### Table of density of states near the Fermi level, degree of spin polarisation near the Fermi level and net spin moment per atom for crystals of space group Imma

Calculated values only: density of states near the Fermi level, degree of spin polarisation near the Fermi level and net spin moment per atom of 7 crystals of space group Imma, obtained with FLEUR at the PBE level. Relaxation of the structures was done separately, with PBEsol, before the runs listed here. The mean atomic mass is not a calculated result. It follows directly from the formula.

```json
[
  {"crystal": "ScMnCo", "DOS within 0.2 eV of the Fermi level (states/eV per atom)": 0.9, "degree of spin polarisation (%)": 5, "mean atomic mass (u)": 53, "net moment per atom (μB)": 0.401},
  {"crystal": "SrMnPt", "DOS within 0.2 eV of the Fermi level (states/eV per atom)": 0.8, "degree of spin polarisation (%)": 44, "mean atomic mass (u)": 113, "net moment per atom (μB)": 1.228},
  {"crystal": "SrFePt", "DOS within 0.2 eV of the Fermi level (states/eV per atom)": 0.8, "degree of spin polarisation (%)": 49, "mean atomic mass (u)": 113, "net moment per atom (μB)": 0.872},
  {"crystal": "FeCoB2", "DOS within 0.2 eV of the Fermi level (states/eV per atom)": 0.6, "degree of spin polarisation (%)": 30, "mean atomic mass (u)": 34, "net moment per atom (μB)": 0.331},
  {"crystal": "FePtB2", "DOS within 0.2 eV of the Fermi level (states/eV per atom)": 0.5, "degree of spin polarisation (%)": 51, "mean atomic mass (u)": 68, "net moment per atom (μB)": 0.170},
  {"crystal": "FePdB2", "DOS within 0.2 eV of the Fermi level (states/eV per atom)": 0.5, "degree of spin polarisation (%)": 48, "mean atomic mass (u)": 46, "net moment per atom (μB)": 0.201},
  {"crystal": "FeNiB2", "DOS within 0.2 eV of the Fermi level (states/eV per atom)": 0.4, "degree of spin polarisation (%)": 38, "mean atomic mass (u)": 34, "net moment per atom (μB)": 0.190}
]
```

The density of states near the Fermi level mostly follows the net spin moment per atom: the larger the one, the higher the other, with some exceptions. Compare SrMnPt with ScMnCo. The net spin moment per atom of SrMnPt is 1.228 μB, that of ScMnCo 0.401 μB, and yet the density of states near the Fermi level of SrMnPt (0.8 states/eV per atom) is lower than that of ScMnCo (0.9 states/eV per atom).